None of the numbers in this table were measured. They are the minimum optical phonon frequency, volume per atom and shear modulus of 8 crystals that contain oxygen, computed with MACE-MPA-0 in MACE.

```
crystal	structure	min. optical phonon at Γ (cm⁻¹)	volume per atom (Å³)	shear modulus (GPa)
Mg2Sb3AsO12	Cmm2	107.2	11.1	98.11
AlFeO3	R3c	179.8	9.7	89.03
AlFeO3	R32	146.2	9.7	86.55
CrGaO3	R3c	168.1	10.2	86.14
Ti2NbVO8	Cmm2	42.8	11.2	78.66
Sr3NbRu2O9	Cmmm	-65.8	13.0	60.03
SrPt3O6	Cmmm	92.7	12.7	59.37
Zn2CdCu2O5	R3m	35.0	13.0	24.49
```

The volume per atom and the minimum optical phonon frequency are broadly linked in an inverse way, in that crystals with a larger volume per atom mostly show a lower minimum optical phonon frequency. Compare CrGaO3 and AlFeO3 (R32): the volume per atom is larger for CrGaO3 (10.2 Å³, against 9.7 Å³), while the minimum optical phonon frequency is higher (168.1 cm⁻¹, against 146.2 cm⁻¹).

If any phonon frequency in the table is negative, the structure has an imaginary mode. That is enough to say that the crystal is not stable in this form.